## Density, density of states near the Fermi level and mean nearest-neighbour distance for a set of crystals that contain copper

Here we look at 8 crystals that contain copper. For each one, the density, density of states near the Fermi level and mean nearest-neighbour distance were calculated with WC, using SIESTA.

```
crystal                    density (g/cm³)  DOS within 0.2 eV of the Fermi level (states/eV per atom)  mean nearest-neighbour distance (Å)
CuBi (NiAs type)                     10.61                                                       0.41                               2.6890
CuAgPdSn (F-43m)                     10.25                                                       0.32                               2.7526
ZrNiCu (P-62m)                        8.12                                                       0.73                               2.5146
In2Cu (CdI2 type)                     8.01                                                       0.34                               2.7165
Al2NiCu5 (R-3m)                       7.51                                                       0.32                               2.4731
LaCuO3 (cubic perovskite)             7.42                                                       0.23                               2.0721
LaGa3Cu (I4mm)                        7.28                                                       0.31                               2.5680
InCu3O2 (R-3m)                        6.05                                                       0.08                               1.9404
```

In most cases, a crystal whose density is higher also has a larger mean nearest-neighbour distance. Compared with LaGa3Cu, Al2NiCu5 has the higher density (7.51 g/cm³ against 7.28 g/cm³), yet its mean nearest-neighbour distance of 2.4731 Å is smaller than the 2.5680 Å of LaGa3Cu. Compare LaCuO3 with LaGa3Cu. Their density is almost identical, at 7.42 g/cm³ and 7.28 g/cm³, yet the mean nearest-neighbour distance is 2.0721 Å for LaCuO3 and 2.5680 Å for LaGa3Cu.